# Point defects in crystals that contain nickel: calculated defect formation energy, maximum shift of a host atom and outward shift of the neighbours

Calculations with SevenNet-0, run in SevenNet 0.13.0, gave the defect formation energy, maximum shift of a host atom and outward shift of the neighbours of 7 point defects in crystals that contain nickel, which are listed in the table.

| crystal | crystal structure | defect | defect formation energy (eV) | max. shift of a host atom (Å) | mean outward shift of neighbours (Å) |
|---|---|---|---|---|---|
| NiPtSi2 | Pmn2_1 | Si-on-Pt antisite, cell of 32 atoms | 2.04 | 0.24 | 0.00 |
| Hf4Ni4Si3Pb | P-43m | Ni-on-Hf antisite (site 2 of 2), cell of 24 atoms | 2.57 | 0.18 | -0.05 |
| HfCoNiSi2 | C2/m | Co-on-Hf antisite, cell of 30 atoms | 3.18 | 0.07 | 0.00 |
| In2Ni3S2 | R-3m | Ni-on-In antisite (6-fold site), cell of 28 atoms | 2.01 | 0.06 | -0.06 |
| NiCu2 | Immm | Ni vacancy, cell of 26 atoms | 0.88 | 0.06 | -0.01 |
| MnFeCo3Ni3 | R-3m | Fe-on-Co antisite, cell of 32 atoms | -0.05 | 0.05 | 0.01 |
| FeNi4 | I4/m | Ni vacancy, cell of 29 atoms | 1.25 | 0.04 | -0.02 |

Across the table, the defect formation energy was generally higher for crystals whose maximum shift of a host atom was larger. The Si-on-Pt antisite in NiPtSi2 did not follow this tendency. Its maximum shift of a host atom was larger than that of the Co-on-Hf antisite in HfCoNiSi2 (0.24 Å against 0.07 Å), yet its defect formation energy was lower, at 2.04 eV against 3.18 eV. Among the crystals in the table, 3 contain silicon. Their mean defect formation energy came to 2.60 eV, while the remaining crystals averaged 1.02 eV. We considered neutral defects only, and their energies assumed that atoms were exchanged with the pure elements.